Table 1 lists the substitution energy, density of states near the Fermi level and distance to the site's neighbours of 13 titanium-doped crystals that contain vanadium. I calculated all values with r2SCAN in the unnamed plane-wave code.

| crystal | crystal structure | defect | substitution energy (eV) | DOS within 0.4 eV of the Fermi level (states/eV per atom) | mean distance to neighbours (Å) |
|---|---|---|---|---|---|
| VO2 | P4_2/mnm | Ti-doped, cell of 24 atoms | −1.89 | 0.39 | 1.9549 |
| VWN2 | Pmm2 | Ti-doped, cell of 32 atoms | −1.45 | 0.41 | 2.1342 |
| VIr3 | Cu3Au type | Ti-doped, cell of 32 atoms | −1.16 | 0.55 | 2.7209 |
| TaVC2 | R-3m | Ti-doped, cell of 28 atoms | −0.97 | 0.40 | 2.1697 |
| Ta2VC3 | Immm | Ti-doped, cell of 30 atoms | −0.94 | 0.39 | 2.1792 |
| ZrVN2 | P-3m1 | Ti-doped, −4.5% biaxial strain in the (0001) plane, cell of 36 atoms | −0.75 | 0.53 | 2.2382 |
| V3Pd | Pm-3n | Ti-doped, cell of 32 atoms | −0.40 | 1.23 | 2.8091 |
| Ta3Nb2VC3 | P3m1 | Ti-doped, cell of 36 atoms | −0.29 | 0.37 | 2.1494 |
| V3Ni | Pm-3n | Ti-doped, cell of 32 atoms | −0.10 | 1.23 | 2.7245 |
| V3Sn | Pm-3n | Ti-doped, cell of 32 atoms | −0.09 | 1.26 | 2.9014 |
| V | bcc | Ti-doped, cell of 32 atoms | 0.34 | 1.60 | 2.6515 |
| V7Co | Im-3m | Ti-doped, cell of 32 atoms | 0.55 | 1.28 | 2.5945 |
| TaV2 | cubic Laves | Ti-doped, cell of 24 atoms | 0.72 | 1.37 | 2.5791 |

In this set, the substitution energy is highest for Ti-doped TaV2 and lowest for Ti-doped VO2, at 0.72 eV and −1.89 eV respectively. On the whole, the substitution energy rises with the density of states near the Fermi level: where the density of states near the Fermi level is higher, the substitution energy is mostly higher too. An exception is Ti-doped VIr3: its density of states near the Fermi level of 0.55 states/eV per atom is higher than that of Ti-doped Ta3Nb2VC3 (0.37 states/eV per atom), but its substitution energy is lower, −1.16 eV compared with −0.29 eV.

I considered neutral defects only, with energies given relative to the pure elements as the reservoirs for added or removed atoms.